# Table of band gap, surface energy and electron affinity, films with (101) faces

For 9 films with (101) faces, band gap, surface energy and electron affinity were calculated with r2SCAN, using VASP 6.6.1. The results are tabulated below.

```
crystal       crystal structure    film  band gap (eV)  surface energy (J/m²)  electron affinity (eV)
Na4SeS(101)              P4/mmm  11.5 Å           2.82                    0.3                    1.35
MgF2(101)                rutile   5.2 Å           7.02                    0.9                    1.86
LaClO(101)               P4/nmm  14.2 Å           4.50                    1.0                    1.90
ZrO2(101)              P4_2/nmc   5.9 Å           4.11                    1.2                    2.80
TeO2(101)              P4_12_12   8.1 Å           2.79                    0.4                    3.50
ZnGa2S4(101)              I-42m  14.0 Å           2.42                    0.6                    4.16
TlSe(101)                I4/mcm   5.4 Å           1.17                    0.2                    4.45
GeO2(101)                rutile   4.8 Å           4.04                    1.2                    4.54
PtS(101)               P4_2/mmc   9.0 Å           0.55                    0.9                    5.06
```

Of all entries, PtS(101) shows the largest electron affinity (5.06 eV) and Na4SeS(101) the smallest (1.35 eV). As a rule, the band gap is smaller in crystals whose electron affinity is larger. LaClO(101) and Na4SeS(101) go against this tendency. LaClO(101) has the larger electron affinity (1.90 eV against 1.35 eV), yet its band gap is larger: 4.50 eV against 2.82 eV. The same break in the trend shows for GeO2(101) and TeO2(101). The electron affinity of GeO2(101) is larger, 4.54 eV against 3.50 eV, while its band gap (4.04 eV) is larger than that of TeO2(101) (2.79 eV).